Crystals with the rock-salt structure: Young's modulus, product of resistivity and mean free path, elastic constant C44 and maximum zone-centre phonon frequency without LO shift

The table below lists the Young's modulus, product of resistivity and mean free path, elastic constant C44 and maximum zone-centre phonon frequency without LO shift of 8 crystals with the rock-salt structure, all calculated with LDA in VASP.

| crystal | Young's modulus (GPa) | resistivity × mean free path (×10⁻¹⁶ Ω m²) | C44 (GPa) | max. phonon at Γ, no LO shift (cm⁻¹) |
|---|---|---|---|---|
| TaC | 580.2 | 6.923 | 186 | 567.92 |
| TiC | 476.5 | 24.070 | 176 | 551.83 |
| ZrC | 427.6 | 30.558 | 159 | 449.01 |
| ScSe | 125.5 | 9.310 | 26 | 256.36 |
| ScSb | 101.6 | 34.911 | 24 | 228.35 |
| LaS | 116.2 | 10.824 | 23 | 275.44 |
| LaSe | 94.8 | 11.589 | 16 | 193.33 |
| LaTe | 65.4 | 13.524 | 8 | 160.68 |

The highest maximum zone-centre phonon frequency without LO shift in the table belongs to TaC (567.92 cm⁻¹), the lowest to LaTe (160.68 cm⁻¹). A higher Young's modulus mostly goes together with a higher maximum zone-centre phonon frequency without LO shift in this table, although some crystals depart from this. ScSe is an exception: its Young's modulus is higher than that of LaS (125.5 GPa against 116.2 GPa), yet its maximum zone-centre phonon frequency without LO shift is lower, 256.36 cm⁻¹ against 275.44 cm⁻¹.